### Films that contain cobalt compared by work function and maximum atomic spin moment

Here are 12 films that contain cobalt, each with its work function and maximum atomic spin moment as calculated by r2SCAN. The calculations were run in VASP. Before these calculations, each structure was relaxed with another method, PBEsol.

```
crystal          crystal structure                     film  work function (eV)  max. spin moment of an atom (μB)
TaCo3(0001)                      –  10 Å, Co at the surface               4.869                             1.336
AlCo(001)                    P2_13                    9.1 Å               4.540                             1.437
GaCo3(0001)               P6_3/mmc                    6.1 Å               4.888                             1.839
CoCu2(001)                  I4/mmm                   22.0 Å               4.537                             1.851
AlCo2Cu2(110)                 Imm2                    8.3 Å               4.722                             1.865
CoPt(001)                     P2/m                   12.9 Å               5.264                             2.095
CoRh(11-20)                   R-3m                    6.5 Å               4.402                             2.163
TiCoO3(0001)                   R-3                    4.6 Å               5.499                             2.533
FeCo(110)                CsCl type                   11.9 Å               4.937                             3.042
Fe2CoNi(110)                P4/mmm                    4.1 Å               4.821                             3.093
Fe2Co2NiPt(010)               Amm2                    3.6 Å               4.632                             3.142
MnCo(110)                CsCl type                    7.9 Å               4.537                             3.714
```

The work function ranges from 4.402 eV for CoRh(11-20) up to 5.499 eV for TiCoO3(0001). There is no evident pattern connecting the work function with the maximum atomic spin moment among these crystals.